Properties of single layers that contain arsenic: ionisation energy, electron affinity and band gap

Using VASP, the ionisation energy, electron affinity and band gap of 6 single layers that contain arsenic were calculated with r2SCAN+rVV10. The results are tabulated below. Structural relaxation had been carried out separately, with PBE+D3(BJ), prior to these calculations.

```
crystal       ionisation energy (eV)  electron affinity (eV)  band gap (eV)
As2O3                            6.5                   2.171            4.3
SbAsI6                           6.2                   3.933            2.3
As2S3                            6.0                   3.764            2.3
GeAsSe                           5.9                   3.726            2.2
As                               5.6                   3.743            1.8
Bi2SbAsTe5Se                     5.2                   4.474            0.7
```

In general, the ionisation energy is higher where the band gap is larger. The ionisation energy ranges from 5.2 eV for Bi2SbAsTe5Se to 6.5 eV for As2O3.